This table covers 6 films that contain phosphorus. Their band gap, ionisation energy and electron affinity were obtained from calculations with r2SCAN in VASP.

| crystal | crystal structure | film | band gap (eV) | ionisation energy (eV) | electron affinity (eV) |
|---|---|---|---|---|---|
| Ga6As5P(010) | Cm | 6.0 Å | 0.565 | 5.344 | 4.78 |
| Ga5As3P2(100) | Imm2 | 5.9 Å | 0.577 | 5.407 | 4.83 |
| Ga2In3P5(100) | C2 | 9.0 Å | 1.340 | 4.734 | 3.39 |
| Cd2P3I(001) | C2/c | 3.7 Å | 1.495 | 4.966 | 3.47 |
| In5Sb2AsP2(010) | Cm | 4.4 Å | 1.759 | 5.286 | 3.53 |
| InP(11-20) | wurtzite | 4.1 Å | 2.294 | 5.794 | 3.50 |

In most pairs of crystals, the one whose electron affinity is larger also has the higher ionisation energy. Ga6As5P(010) has a larger electron affinity than InP(11-20) (4.78 eV against 3.50 eV), yet its ionisation energy is lower, at 5.344 eV against 5.794 eV. Ga5As3P2(100) shows the largest electron affinity in the table (4.83 eV), while Ga2In3P5(100) shows the smallest electron affinity (3.39 eV). The 3 crystals that contain arsenic have a mean electron affinity of 4.38 eV. For the others, the mean is 3.45 eV.